Here are c-axis Drude plasma energy and volume per atom for 15 crystals that contain zirconium. The calculations used r2SCAN and were carried out in the unnamed plane-wave code.

\begin{tabular}{lrr}
\hline
crystal & c-axis Drude plasma energy (eV) & volume per atom (Å³) \\
\hline
ZrNbC (R3m) & 5.00 & 15.611 \\
ZrAs (R3m) & 1.38 & 20.480 \\
Zr2HfC3 (P-3m1) & 3.33 & 12.880 \\
ZrTi (WC type) & 3.53 & 20.490 \\
ZrCu2Si2 (I4/mmm) & 2.90 & 14.246 \\
ZrNbCN (P3m1) & 4.14 & 11.663 \\
ZrHf2C3 (P-3m1) & 3.52 & 12.683 \\
ZrNbCN (R3m) & 4.95 & 11.739 \\
ZrNiGe (P6\_3mc) & 1.10 & 15.875 \\
ZrTiSi (P4/nmm) & 2.59 & 17.611 \\
ZrTi (P-6m2) & 2.28 & 20.366 \\
ZrTiGe (I4/mmm) & 3.21 & 18.299 \\
ZrTaCN (R3m) & 5.30 & 11.658 \\
ZrTiC2 (R-3m) & 3.66 & 11.619 \\
ZrGeSb (P4/nmm) & 2.34 & 21.189 \\
\hline
\end{tabular}

- Where the c-axis Drude plasma energy is higher, the volume per atom is usually smaller.
- ZrTi (WC type) and ZrNiGe run against this tendency. The c-axis Drude plasma energy of ZrTi (WC type) is higher, at 3.53 eV against 1.10 eV. Yet its volume per atom is larger, at 20.490 Å³ against 15.875 Å³.
- ZrNbC and ZrHf2C3 are a further exception. ZrNbC has the higher c-axis Drude plasma energy, at 5.00 eV against 3.52 eV. Its volume per atom is still larger, at 15.611 Å³ against 12.683 Å³.
- ZrTi (WC type) and ZrHf2C3 have nearly the same c-axis Drude plasma energy, 3.53 eV and 3.52 eV. Their volumes per atom differ clearly, at 20.490 Å³ and 12.683 Å³.
- The mean c-axis Drude plasma energy is 4.80 eV for the 3 crystals that contain nitrogen. For the remaining crystals it is 2.90 eV.

Not every crystal listed here is known to be synthesizable. Some are hypothetical.